# Crystals that contain oxygen: minimum direct gaps

For 12 crystals that contain oxygen, minimum direct gaps were computed at the BLYP level using Quantum ESPRESSO and are summarized in the table. Geometries were taken from a preceding r2SCAN relaxation. The mean atomic masses listed are formula-based values, not calculation results.

```
crystal    structure  minimum direct gap (eV)  mean atomic mass (u)
Sr2ScNbO6     P4/mmm                      1.0                    41
ZrWO5             Pm                      1.1                    51
Ca2ScNbO6     P4/mmm                      1.5                    31
K2Na2I2O      I4/mmm                      1.6                    56
Mg4CdO5        I-4m2                      2.0                    29
CrMoO6          Amm2                      2.1                    30
InTlB2O6         R-3                      2.2                    44
Ba3WO6           R-3                      3.1                    69
NaNbO3           R-3                      4.1                    33
LaTaO4          P2/c                      4.3                    64
Na2CaSiO4      I-42m                      4.7                    22
HfSiO4      I4_1/amd                      6.0                    45
```

The minimum direct gap ranges from 1.0 eV for Sr2ScNbO6 to 6.0 eV for HfSiO4. The data give no consistent trend linking mean atomic mass to minimum direct gap.